### Volume per atom, shear modulus, longitudinal speed of sound and transverse speed of sound for a set of crystals of three elements

The table below gives the volume per atom, shear modulus, longitudinal speed of sound and transverse speed of sound of 6 crystals of three elements. All values were calculated with r2SCAN+rVV10 in the unnamed code.

| crystal | structure | volume per atom (Å³) | shear modulus (GPa) | longitudinal speed of sound (km/s) | transverse speed of sound (km/s) |
|---|---|---|---|---|---|
| Sc3AlN4 | Pmmm | 10.62 | 170.3 | 10.309 | 6.324 |
| MgGeO3 | R-3 | 9.63 | 109.9 | 8.233 | 4.688 |
| AlGa5N6 | P3m1 | 11.15 | 116.3 | 7.921 | 4.515 |
| Ca4P2O | I4/mmm | 21.42 | 49.6 | 7.143 | 4.337 |
| GaInAs2 | P-4m2 | 25.22 | 36.0 | 4.561 | 2.558 |
| TaCu3Se4 | P-43m | 22.11 | 25.9 | 3.429 | 2.003 |

The largest volume per atom in the table belongs to GaInAs2, at 25.22 Å³. The smallest belongs to MgGeO3, at 9.63 Å³. If one sorts the crystals by volume per atom, the longitudinal speed of sound mostly moves the other way: a larger volume per atom tends to come with a lower longitudinal speed of sound. The tendency does not hold for Sc3AlN4 and MgGeO3. With 10.62 Å³ against 9.63 Å³, Sc3AlN4 has the larger volume per atom, but with 10.309 km/s against 8.233 km/s, its longitudinal speed of sound is higher.